This table shows the distance to the site's neighbours and change in volume per atom of 9 silicon-doped crystals. None of the values is measured: all were calculated in the unnamed code with r2SCAN+rVV10.

```
crystal   crystal structure                      defect  mean distance to neighbours (Å)  change in volume (%)
BN                    P-6m2  Si-doped, cell of 48 atoms                            1.921                11.861
HgSe                 P3_221  Si-doped, cell of 24 atoms                            2.541                -2.711
InSe                    R3m  Si-doped, cell of 28 atoms                            2.443                -1.022
AlFeCo2             Heusler  Si-doped, cell of 32 atoms                            2.398                -0.452
ZnS             zinc blende  Si-doped, cell of 32 atoms                            2.525                 2.010
CdS             zinc blende  Si-doped, cell of 32 atoms                            2.514                 0.243
C                      R-3m  Si-doped, cell of 64 atoms                            1.735                 2.025
GeSb4Te7              P-3m1  Si-doped, cell of 48 atoms                            2.967                -1.837
YC2                  I4/mmm  Si-doped, cell of 24 atoms                            1.726                 2.459
```

If we compare the distance to the site's neighbours with the change in volume per atom, we see a general tendency for a larger distance to the site's neighbours to come with a smaller change in volume per atom. The tendency is not without exceptions. Compare Si-doped ZnS with Si-doped InSe: the distance to the site's neighbours of Si-doped ZnS, 2.525 Å, is larger than the 2.443 Å of Si-doped InSe, and yet the change in volume per atom of Si-doped ZnS, 2.010 %, is larger than that of Si-doped InSe, -1.022 %. The change in volume per atom ranges from -2.711 % for Si-doped HgSe to 11.861 % for Si-doped BN.